# Computed band gap and density, crystals of space group Imm2

For each of 8 crystals of space group Imm2, the file records the band gap and density as calculated with r2SCAN using VASP.

| crystal | band gap (eV) | density (g/cm³) |
|---|---|---|
| Ga3SbP2 | 1.0 | 4.768 |
| Al3SbP2 | 1.0 | 3.167 |
| B3SbP2 | 0.7 | 4.426 |
| Ga2InSbP2 | 0.4 | 4.940 |
| SiSn2 | 0.3 | 4.958 |
| CuGe2Te2Se | 0.0 | 5.839 |
| Hf3Si3As8 | 0.0 | 6.515 |
| TaWMo2Si4Ge4 | 0.0 | 9.164 |

There is a broad tendency for a higher density to go with a smaller band gap. Ga3SbP2 and B3SbP2 go against this tendency. The density of Ga3SbP2 is higher (4.768 g/cm³ compared with 4.426 g/cm³), but its band gap, at 1.0 eV, is larger than the 0.7 eV of B3SbP2. Splitting the table, the 4 crystals that contain phosphorus average 0.8 eV in band gap, and the remainder 0.1 eV.